**Crystals of space group P4/mmm and their magnetocrystalline anisotropy energy, maximum atomic spin moment and volume per atom**

The table lists 6 crystals of space group P4/mmm. For each, it gives the magnetocrystalline anisotropy energy, maximum atomic spin moment and volume per atom. All values were calculated with LDA in GPAW.

| crystal | magnetic anisotropy, positive for an easy axis (meV/atom) | max. spin moment of an atom (μB) | volume per atom (Å³) |
|---|---|---|---|
| CoNi | 0.0766 | 1.593 | 10.07 |
| FeNi | 0.0693 | 2.277 | 10.33 |
| MnFe2Co | 0.0393 | 2.017 | 10.39 |
| FeCu | 0.1852 | 2.243 | 10.86 |
| MnNi6Sn | 0.0169 | 2.663 | 11.15 |
| FePt | 1.7150 | 2.680 | 13.00 |

There is no clear trend between the volume per atom and the magnetocrystalline anisotropy energy. High and low values are mixed. Averages help here. The 3 crystals that contain nickel reach a mean magnetocrystalline anisotropy energy of 0.0543 meV/atom. The rest give a mean of 0.6465 meV/atom. FePt has the highest magnetocrystalline anisotropy energy in the table, at 1.7150 meV/atom. MnNi6Sn has the lowest, at 0.0169 meV/atom.